Listed below are the elastic constant C11, volume per atom and Debye temperature of 6 crystals of space group Pm-3m. All values were obtained from calculations with AM05 in SIESTA.

```
crystal,C11 (GPa),volume per atom (Å³),elastic Debye temperature (K)
NbO,589,12.288,668.33
Ta3MoC4,789,10.729,618.62
TiO,322,11.000,524.96
Y3InN,188,21.776,397.31
Ba3GeO,81,30.652,234.50
Ba3SnO,77,32.093,231.17
```

For most entries, a higher Debye temperature is accompanied by a higher elastic constant C11. NbO and Ta3MoC4 run against this tendency. Although NbO has the higher Debye temperature (668.33 K, compared with 618.62 K for Ta3MoC4), its elastic constant C11 of 589 GPa is lower than the 789 GPa of Ta3MoC4. The lowest elastic constant C11 is obtained for Ba3SnO, with 77 GPa, and the highest for Ta3MoC4, with 789 GPa.